This entry collects effective electron mass, band gap and effective hole mass of 8 crystals that contain selenium. We calculated everything with LDA (VWN), using FLEUR MaX-R8.1. All geometries had been relaxed with PBE+D3(BJ) before this step. The mean atomic mass doesn't depend on the calculations at all. It follows from the formula.

| crystal | mean atomic mass (u) | electron mass (mₑ) | band gap (eV) | hole mass (mₑ) |
|---|---|---|---|---|
| Bi2TeSe2 (R-3m) | 141 | 0.11 | 0.4 | 0.14 |
| MoTeSe (P6_3mc) | 101 | 0.49 | 0.5 | 1.08 |
| MoSe2 (P6_3/mmc) | 85 | 0.51 | 0.7 | 0.91 |
| Ga3InSeS3 (P3m1) | 62 | 0.14 | 0.9 | 0.28 |
| In2SeS (P-3m1) | 85 | 0.07 | 0.3 | 0.12 |
| Mo2TeSe3 (P3m1) | 93 | 0.51 | 0.5 | 1.18 |
| ZrSeS (P3m1) | 67 | 0.49 | 0.3 | 0.34 |
| Sn3Se4S2 (R3) | 82 | 0.28 | 0.5 | 0.60 |

On the whole, crystals with a larger effective electron mass also have a larger effective hole mass, though not every pair follows this. MoSe2 and MoTeSe don't fit this. The effective electron mass of MoSe2 is larger (0.51 mₑ vs. 0.49 mₑ), but its effective hole mass of 0.91 mₑ is smaller than the 1.08 mₑ of MoTeSe.

With LDA (VWN), calculated band gaps usually come out smaller than the measured values.